We report the effective hole mass, mean nearest-neighbour distance, minimum direct gap and effective electron mass of 10 crystals of four elements. Every value results from a calculation with PBEsol in VASP 6.6.1.

```
crystal             hole mass (mₑ)  mean nearest-neighbour distance (Å)  minimum direct gap (eV)  electron mass (mₑ)
Cd2SeSO6 (Pm)                 1.25                                1.760                      3.3                 1.0
SiGeSn2O8 (Cmmm)              1.36                                1.865                      1.4                 0.2
Zr2HfTiO8 (Cm)                3.19                                2.002                      3.1                 0.9
NaLaTa2O7 (P4/mmm)            1.02                                2.101                      2.3                 0.5
YSc2Ga3N6 (P3m1)              0.62                                2.191                      1.3                 0.4
AlCuSeS (P-4)                 0.52                                2.316                      1.4                 0.2
Zn3Cd3SeS5 (Cm)               0.33                                2.384                      1.2                 0.1
Li2CdSnS4 (Pmn2_1)            0.74                                2.413                      1.9                 0.3
LaLuMgSe4 (I4mm)              0.58                                2.601                      1.5                 0.5
MgPb2TeSe2 (Imm2)             0.18                                2.885                      0.8                 0.2
```

MgPb2TeSe2 has the largest mean nearest-neighbour distance in the table (2.885 Å), and Cd2SeSO6 has the smallest mean nearest-neighbour distance (1.760 Å). A larger effective hole mass mostly goes with a smaller mean nearest-neighbour distance in this set. Compared with Cd2SeSO6, Zr2HfTiO8 has a larger effective hole mass (3.19 mₑ against 1.25 mₑ), yet a larger mean nearest-neighbour distance (2.002 Å against 1.760 Å), contrary to the trend. Another exception involves AlCuSeS and Li2CdSnS4. Here Li2CdSnS4 shows the larger effective hole mass, 0.74 mₑ against 0.52 mₑ, and nevertheless a larger mean nearest-neighbour distance, 2.413 Å against 2.316 Å for AlCuSeS.